### Maximum gap near the Fermi level, maximum shift of a host atom and outward shift of the neighbours of point defects in crystals that contain tellurium

The maximum gap near the Fermi level, maximum shift of a host atom and outward shift of the neighbours of 8 point defects in crystals that contain tellurium were calculated with rev-vdW-DF2 in VASP and are listed below.

| crystal | crystal structure | defect | max. gap near the Fermi level (eV) | max. shift of a host atom (Å) | mean outward shift of neighbours (Å) |
|---|---|---|---|---|---|
| WMo3Te6Se2 | Pm | W-on-Mo antisite (site 2 of 3), cell of 24 atoms | 0.72 | 0.006 | 0.0 |
| W2Te2SeS | P3m1 | S-on-Se antisite, cell of 24 atoms | 0.42 | 0.032 | 0.0 |
| GeBi2Sb2Te7 | P-3m1 | Sb-on-Bi antisite, cell of 36 atoms | 0.22 | 0.068 | 0.0 |
| BiSb3Te3Se3 | R3m | Se vacancy (next to 3 Sb), cell of 29 atoms | 0.28 | 0.111 | −0.1 |
| Mo2TeSe3 | P3m1 | Mo-on-Se antisite (site 2 of 3), cell of 24 atoms | 0.35 | 0.124 | −0.1 |
| W2TeSe2S | P3m1 | Te vacancy, cell of 23 atoms | 0.53 | 0.159 | −0.1 |
| WMoTeSe3 | P3m1 | Te vacancy, cell of 23 atoms | 0.51 | 0.163 | −0.1 |
| In2TeSe | Pmn2_1 | In vacancy (site 1 of 4), cell of 31 atoms | 0.33 | 1.670 | −0.4 |

The maximum shift of a host atom tends to be smaller where the outward shift of the neighbours is larger. Maximum shift of a host atom: maximum 1.670 Å (the In vacancy in In2TeSe), minimum 0.006 Å (the W-on-Mo antisite in WMo3Te6Se2).